Band gap and mean nearest-neighbour distance for a set of crystals that contain lithium

This table summarizes band gap and mean nearest-neighbour distance of 7 crystals that contain lithium, as computed at the vdW-DF3-opt1 level with Quantum ESPRESSO.

```
crystal            band gap (eV)  mean nearest-neighbour distance (Å)
LiAgB2O4 (I-4)               2.6                               1.6754
LiAgB2S4 (I-4)               2.0                               2.0738
LiAgB2Se4 (I-4)              1.9                               2.1966
LiAgB2Te4 (I-4)              1.5                               2.3969
Li2AgPSe4 (I-42m)            1.2                               2.3526
LiCdAgSiSe4 (I-4)            1.0                               2.4084
LiAlTe2 (P3m1)               0.6                               2.7461
```

The largest mean nearest-neighbour distance in the table belongs to LiAlTe2 (2.7461 Å), the smallest to LiAgB2O4 (1.6754 Å). The data show a tendency for band gap to be smaller where mean nearest-neighbour distance is larger. This does not hold for LiAgB2Te4 and Li2AgPSe4: LiAgB2Te4 has the larger mean nearest-neighbour distance (2.3969 Å against 2.3526 Å), but its band gap is larger (1.5 eV against 1.2 eV). No conclusion on whether these crystals can be made follows from the calculations, and some have never been made.